### Crystals that contain vanadium and their calculated formation energy and mean nearest-neighbour distance

Calculations with PBEsol in VASP 6.6.1 give the formation energy and mean nearest-neighbour distance listed below for 9 crystals that contain vanadium.

```
crystal      structure  formation energy (eV/atom)  mean nearest-neighbour distance (Å)
VGaCo2           Pm-3m                       −0.29                                 2.44
V2Ga3As3           R32                       −0.04                                 2.57
Zr4VC5            R-3m                       −0.79                                 2.27
Sr2YVO6          Fm-3m                       −3.01                                 2.10
TiTa2VO8          P2/m                       −2.82                                 1.97
Ta3Nb2VAsP5         Cm                       −0.95                                 2.47
ErVC2             R-3m                       −0.26                                 2.18
HfV2PbO6         Fm-3m                       −2.00                                 2.05
TaVWSi6           I4mm                       −0.49                                 2.57
```

- Crystals with a higher formation energy tend to have a larger mean nearest-neighbour distance as well.
- An exception is found in ErVC2 and Ta3Nb2VAsP5: although the formation energy of ErVC2 is higher (−0.26 eV/atom against −0.95 eV/atom), its mean nearest-neighbour distance is smaller than that of Ta3Nb2VAsP5 (2.18 Å against 2.47 Å).
- The formation energy is highest for V2Ga3As3, at −0.04 eV/atom, and lowest for Sr2YVO6, at −3.01 eV/atom.